For 10 point defects in crystals that contain germanium, I calculated the density of states near the Fermi level, defect formation energy and maximum shift of a host atom with PBEsol as implemented in GPAW 26.7.0. The results are collected in the following table.

| crystal | crystal structure | defect | DOS within 0.4 eV of the Fermi level (states/eV per atom) | defect formation energy (eV) | max. shift of a host atom (Å) |
|---|---|---|---|---|---|
| Ge | diamond | O interstitial, cell of 33 atoms | 0.03 | -1.281 | 0.431 |
| Mo2SiGe3 | Pmc2_1 | Si vacancy, cell of 23 atoms | 0.41 | 3.120 | 0.195 |
| Si2GeC | P-4m2 | C-on-Si antisite, cell of 32 atoms | 0.22 | 2.545 | 0.361 |
| Si4GeSn3 | R3m | Sn-on-Si antisite (site 4 of 4), cell of 32 atoms | 0.07 | 0.155 | 0.197 |
| NbMoGe4 | Pmc2_1 | Mo vacancy, cell of 23 atoms | 0.43 | 2.521 | 0.234 |
| Ge3C | P3m1 | Ge vacancy (site 5 of 6), cell of 31 atoms | 0.22 | 0.870 | 0.486 |
| BeGeAsP | R3m | As-on-Ge antisite, cell of 28 atoms | 0.14 | 1.008 | 0.063 |
| NiGe2 | fluorite | Ge-on-Ni antisite, cell of 24 atoms | 0.39 | 2.579 | 0.139 |
| Ge5Sn | P2/m | Ge vacancy (site 1 of 5), cell of 23 atoms | 0.24 | 1.792 | 1.792 |
| Si5GeC4 | Cm | Cu interstitial, cell of 31 atoms | 0.09 | 3.202 | 0.452 |

In this table I see no clear relation between the density of states near the Fermi level and the maximum shift of a host atom. The maximum shift of a host atom ranges from 0.063 Å for the As-on-Ge antisite in BeGeAsP to 1.792 Å for the Ge vacancy in Ge5Sn.

Each defect is neutral. Atoms added or removed are exchanged with the pure elements, and the energies are given on that basis.